### Calculated maximum atomic spin moment, density of states near the Fermi level and degree of spin polarisation near the Fermi level of crystals that contain cobalt

This table contains 20 crystals that contain cobalt together with their maximum atomic spin moment, density of states near the Fermi level and degree of spin polarisation near the Fermi level. None of the values were taken from elsewhere, since I calculated all of them with PBEsol in VASP 6.6.1.

| crystal | structure | max. spin moment of an atom (μB) | DOS within 0.2 eV of the Fermi level (states/eV per atom) | degree of spin polarisation (%) |
|---|---|---|---|---|
| Fe3Co2Pd | P4/mmm | 2.788 | 0.69 | 57.6 |
| MgCoO3 | cubic perovskite | 1.733 | 0.71 | 79.1 |
| CoAg | P4/nmm | 1.619 | 0.75 | 57.8 |
| Fe3Co3Pb2C2 | P-4m2 | 0.773 | 0.90 | 11.9 |
| Co4Pt5 | I4/mmm | 1.836 | 0.99 | 43.2 |
| CoW | WC type | 0.421 | 1.05 | 13.7 |
| CoMoGe | P-62m | 0.714 | 1.07 | 17.5 |
| Fe2CoNi | Pmma | 2.480 | 1.08 | 28.8 |
| LiTlCo2 | P6_3/mmc | 1.395 | 1.08 | 60.4 |
| FeCo | P4/mmm | 2.312 | 1.11 | 42.0 |
| MnCo2Ni5 | Cmmm | 2.859 | 1.19 | 39.0 |
| Co7Rh | Fmmm | 1.711 | 1.22 | 61.5 |
| MnCoNiPd | Pmmm | 3.129 | 1.26 | 9.5 |
| AlCo2 | cubic Laves | 1.175 | 1.30 | 50.4 |
| Co3Ni2Ru | Pmmm | 1.639 | 1.31 | 30.8 |
| Mn2Fe2Co | C2/m | 2.174 | 1.38 | 14.9 |
| CoNi4Ru3 | P2/m | 1.698 | 1.46 | 22.8 |
| Co6Ir | R-3 | 1.515 | 1.48 | 30.1 |
| Co3Ge | Cu3Au type | 0.952 | 1.67 | 56.4 |
| NdCoO3 | cubic perovskite | 2.873 | 2.21 | 34.4 |

The density of states near the Fermi level ranges from 0.69 states/eV per atom for Fe3Co2Pd to 2.21 states/eV per atom for NdCoO3. For these crystals, knowing the degree of spin polarisation near the Fermi level does not tell me much about the density of states near the Fermi level.